Listed below are 19 crystals of two elements with their density of states near the Fermi level and mean nearest-neighbour distance, each worked out in the unnamed plane-wave code with r2SCAN+rVV10.

```
crystal    structure  DOS within 0.2 eV of the Fermi level (states/eV per atom)  mean nearest-neighbour distance (Å)
NiB             Cmcm                                                       0.26                                 1.93
Ag2Au           Cmcm                                                       0.27                                 2.88
Sn7C           P-43m                                                       0.28                                 2.49
MoSi2           Cmcm                                                       0.35                                 2.58
NbSi2         P6_422                                                       0.35                                 2.57
CrTe2          P-3m1                                                       0.44                                 2.70
IrO2          rutile                                                       0.47                                 1.95
Ni3Si     Cu3Au type                                                       0.54                                 2.44
ThAu2         P6/mmm                                                       0.54                                 2.91
TaPt5           C2/m                                                       0.61                                 2.73
Mo2N           P-31m                                                       0.62                                 2.06
TiAl          P4/mmm                                                       0.79                                 2.81
IrRu3       P6_3/mmc                                                       0.83                                 2.65
ZrCu            Cmcm                                                       0.88                                 2.63
Au4W            I4/m                                                       0.89                                 2.82
TiNi5          F-43m                                                       0.97                                 2.41
CoRu2          P-62m                                                       1.15                                 2.56
ThRu2    cubic Laves                                                       1.17                                 2.84
NbCo2    cubic Laves                                                       1.46                                 2.49
```

Looking down the mean nearest-neighbour distance column, the largest value belongs to ThAu2 (2.91 Å) and the smallest to NiB (1.93 Å). We looked for a connection between the density of states near the Fermi level and the mean nearest-neighbour distance in these data, but there is no clear one. With density of states near the Fermi level values of 0.61 states/eV per atom and 0.62 states/eV per atom, TaPt5 and Mo2N are hard to tell apart, but their mean nearest-neighbour distance of 2.73 Å and 2.06 Å sets them clearly apart.